Listed below are 10 crystals of space group Cm with their volume per atom and formation energy. The values were calculated in VASP at the PBE+D3(BJ) level.

\begin{tabular}{lrr}
\hline
crystal & volume per atom (Å³) & formation energy (eV/atom) \\
\hline
AlB3PN3 & 11.011 & -0.56 \\
AlB5P2N4 & 12.226 & -0.44 \\
ReMo3Se2S6 & 17.755 & -0.78 \\
Pt2TeSeS2 & 19.691 & -0.39 \\
As4TeSe4O & 22.761 & -0.18 \\
Bi2Sb2Te2SeS3 & 27.021 & -0.28 \\
Bi3SbTe3S3 & 29.312 & -0.27 \\
Sb4Te5Se & 30.189 & -0.10 \\
InSb3Te6 & 31.158 & -0.16 \\
InBi2Sb3Te9 & 31.927 & -0.18 \\
\hline
\end{tabular}

Of the crystals in the table, Sb4Te5Se had the highest formation energy, at −0.10 eV/atom, and ReMo3Se2S6 the lowest, at −0.78 eV/atom. Crystals with a higher formation energy mostly had a larger volume per atom as well. One counterexample was Sb4Te5Se, whose formation energy of −0.10 eV/atom was higher than that of InBi2Sb3Te9, at −0.18 eV/atom. Its volume per atom, 30.189 Å³, was nevertheless smaller than the 31.927 Å³ found for InBi2Sb3Te9. Splitting the table into the 7 crystals that contain tellurium and the rest gave mean formation energies of −0.22 eV/atom and −0.59 eV/atom.